# Calculated electron affinity, ionisation energy and band gap for films with (001) faces

For 12 films with (001) faces, electron affinity, ionisation energy and band gap were calculated with PBE using GPAW. The results are tabulated below. The calculations use structures relaxed with PBEsol.

| crystal | crystal structure | film | electron affinity (eV) | ionisation energy (eV) | band gap (eV) |
|---|---|---|---|---|---|
| SiO2(001) | rutile | 6.7 Å | 4.37 | 6.813 | 2.45 |
| Ta2VN5(001) | – | 10 Å, V at the surface | 4.51 | 5.473 | 0.97 |
| GeTe(001) | rock salt | 4.3 Å | 3.69 | 4.202 | 0.51 |
| TiO2(001) | P2_1/c | 9.9 Å | 4.98 | 7.663 | 2.68 |
| ZrO2(001) | I4_1/amd | 10.7 Å | 2.72 | 5.927 | 3.21 |
| AlN(001) | rock salt | 4.0 Å | 1.94 | 4.931 | 3.00 |
| Si(001) | diamond | 12.2 Å, H-capped | 3.76 | 4.918 | 1.16 |
| BaO(001) | rock salt | 11.2 Å | 1.03 | 3.048 | 2.02 |
| GaN(001) | rock salt | 8.4 Å | 4.25 | 4.667 | 0.41 |
| GeSn(001) | Pmma | 6.2 Å, H-capped | 4.21 | 4.903 | 0.70 |
| AlHO2(001) | Pa-3 | 7.1 Å | 2.77 | 6.868 | 4.09 |
| PbTe(001) | rock salt | 19.3 Å | 3.61 | 4.543 | 0.93 |

Crystals with a higher ionisation energy mostly have a larger band gap. Against this tendency, GeSn(001) has a higher ionisation energy than BaO(001) (4.903 eV against 3.048 eV) and still a smaller band gap (0.70 eV against 2.02 eV). A further deviation concerns SiO2(001) and AlN(001). Although SiO2(001) has the higher ionisation energy (6.813 eV, compared with 4.931 eV for AlN(001)), its band gap is smaller, at 2.45 eV compared with 3.00 eV for AlN(001). The ionisation energy is highest for TiO2(001), at 7.663 eV, and lowest for BaO(001), at 3.048 eV. AlN(001) and GeSn(001) match closely in ionisation energy, at 4.931 eV and 4.903 eV, while their band gap values, 3.00 eV and 0.70 eV, are clearly apart. The 5 crystals that contain oxygen have a mean ionisation energy of 6.064 eV, the others one of 4.805 eV.